# Calculated minimum optical phonon frequency and mean nearest-neighbour distance for crystals of space group P3m1

Listed below are 7 crystals of space group P3m1 with their minimum optical phonon frequency and mean nearest-neighbour distance. All values were calculated with PET-MAD-S 1.6 in UPET 0.3.1.

| crystal | min. optical phonon at Γ (cm⁻¹) | mean nearest-neighbour distance (Å) |
|---|---|---|
| AlB3AsP3 | 97.15 | 2.0345 |
| TaCr3CN3 | 138.00 | 2.0482 |
| Al4Sb3As | 44.35 | 2.5950 |
| MgCdSe2 | 51.12 | 2.5983 |
| Al3In3Sb4As2 | 27.02 | 2.6176 |
| Na3BiSbCl9 | -54.70 | 2.6309 |
| TiAl2Mo | -112.70 | 2.7587 |

Of all crystals listed, TiAl2Mo has the largest mean nearest-neighbour distance, at 2.7587 Å, and AlB3AsP3 the smallest, at 2.0345 Å. The minimum optical phonon frequency and the mean nearest-neighbour distance broadly run in opposite directions: the crystals with a higher minimum optical phonon frequency mostly have a smaller mean nearest-neighbour distance. This does not hold for TaCr3CN3 and AlB3AsP3. The minimum optical phonon frequency of TaCr3CN3 is higher (138.00 cm⁻¹ against 97.15 cm⁻¹), but its mean nearest-neighbour distance is larger, at 2.0482 Å against 2.0345 Å.

In the phonon table, imaginary frequencies have been written as negative values. When one of these is found, the structure cannot be regarded as stable in its present form.